### Results for crystals that contain gallium: mean nearest-neighbour distance, density and elastic constant C11

The table below lists the mean nearest-neighbour distance, density and elastic constant C11 of 10 crystals that contain gallium, all calculated with PET-MAD-S 1.6 in UPET.

```
crystal      structure  mean nearest-neighbour distance (Å)  density (g/cm³)  C11 (GPa)
AlGa3In2N6        P3m1                                 1.96             6.06      293.8
YGaN2           P4/mmm                                 2.32             6.17      348.8
GaIn2As2N        I-4m2                                 2.34             5.89      139.6
Ga2InSbP2         P3m1                                 2.47             4.93       95.2
AlGa4In3As8       P3m1                                 2.49             5.21      107.7
GaTlAsP            R3m                                 2.50             6.25       97.1
Ga2In4Sb3P3       P3m1                                 2.58             5.18       82.4
NbGa2           P6/mmm                                 2.64             8.12      124.5
Ga6InSb7           R3m                                 2.67             5.52       86.5
Ga2TeS            R-3m                                 2.74             5.78       89.6
```

The table showed a tendency for the elastic constant C11 to be lower in crystals whose mean nearest-neighbour distance was larger. One case ran the other way: NbGa2, with the larger mean nearest-neighbour distance (2.64 Å against 2.47 Å for Ga2InSbP2), had an elastic constant C11 of 124.5 GPa, higher than the 95.2 GPa of Ga2InSbP2.

For Ga2TeS and Ga2In4Sb3P3 the tendency did not hold either. The mean nearest-neighbour distance was 2.74 Å for Ga2TeS and 2.58 Å for Ga2In4Sb3P3, so the mean nearest-neighbour distance of Ga2TeS was larger. The elastic constant C11 was 89.6 GPa for Ga2TeS and 82.4 GPa for Ga2In4Sb3P3, so the elastic constant C11 of Ga2TeS was higher. Averaged over the 3 crystals that contain nitrogen, the elastic constant C11 was 260.7 GPa, against 97.6 GPa for the rest.